For 8 films that contain selenium, the table gives the minimum direct gap, ionisation energy and electron affinity as calculated with BEEF-vdW. The calculations were run in VASP. The structures used here come from an earlier relaxation with HSE06, not with the method used for these values.

```
crystal,crystal structure,film,minimum direct gap (eV),ionisation energy (eV),electron affinity (eV)
Ba2HfSe4(100),I4/mmm,12.8 Å,1.017,4.66,3.881
SnPb4TeSe4(010),R3m,8.7 Å,0.993,4.73,3.791
Pb2TeSe(010),C2/m,11.1 Å,0.462,4.75,4.459
Sr5TeSe4(001),I4/m,6.3 Å,2.420,4.85,2.428
Zn4CdTe4Se(100),Imm2,6.4 Å,1.671,5.57,3.897
InHgPSe(11-20),R3m,6.3 Å,1.038,5.62,4.579
Mg2Cd3Te3Se2(010),Cm,6.7 Å,1.833,5.75,3.917
SrAlGaSe4(101),P4/nbm,4.8 Å,2.458,5.83,3.619
```

Crystals with a larger minimum direct gap mostly have a higher ionisation energy as well. This does not hold for Ba2HfSe4(100) and Pb2TeSe(010). Although Ba2HfSe4(100) has a larger minimum direct gap, 1.017 eV against 0.462 eV, its ionisation energy of 4.66 eV is lower than the 4.75 eV of Pb2TeSe(010). A further case is Sr5TeSe4(001) compared with InHgPSe(11-20). Their minimum direct gap values are 2.420 eV and 1.038 eV, so the larger minimum direct gap belongs to Sr5TeSe4(001), while their ionisation energy values are 4.85 eV and 5.62 eV, which means the ionisation energy of Sr5TeSe4(001) is lower. The smallest minimum direct gap belongs to Pb2TeSe(010), at 0.462 eV. The largest belongs to SrAlGaSe4(101), at 2.458 eV.